Below are calculated band gaps for 20 crystals of space group P-4m2 that contain oxygen. Method: PBE, program: CP2K. All structures come from an earlier relaxation with r2SCAN. Mean atomic mass is listed for reference. It follows from the formula.

| crystal | mean atomic mass (u) | band gap (eV) |
|---|---|---|
| ZrSiO4 | 31 | 2.17 |
| YNbO4 | 41 | 1.63 |
| ZrNbO4 | 41 | 0.00 |
| BaSr3Ca2Mo2O12 | 43 | 2.12 |
| TaAlO4 | 45 | 3.12 |
| Ba3SrCa2Mo2O12 | 48 | 2.15 |
| HfTiO4 | 48 | 2.37 |
| HfVO4 | 49 | 0.00 |
| HfGeO4 | 53 | 1.21 |
| Hf4SiGeSn2O16 | 55 | 3.42 |
| LuNbO4 | 55 | 1.37 |
| ZrHfO4 | 56 | 4.37 |
| ZrHf2NbO8 | 56 | 0.00 |
| Hf3TiO8 | 59 | 2.35 |
| Hf3GeO8 | 61 | 1.20 |
| Hf3NbO8 | 63 | 0.00 |
| LaTaO4 | 64 | 2.07 |
| Hf3SnO8 | 65 | 2.67 |
| Hf3WO8 | 71 | 0.00 |
| Ba3Sr3GaBiO2 | 99 | 0.00 |

For the 5 crystals that contain niobium, the band gap averages 0.60 eV. The others average 1.95 eV. There is no clear trend linking mean atomic mass to band gap among these crystals.

Measured band gaps are usually larger than those calculated with PBE. One caveat: these calculations say nothing about whether every crystal here can be made, and some are known only on paper.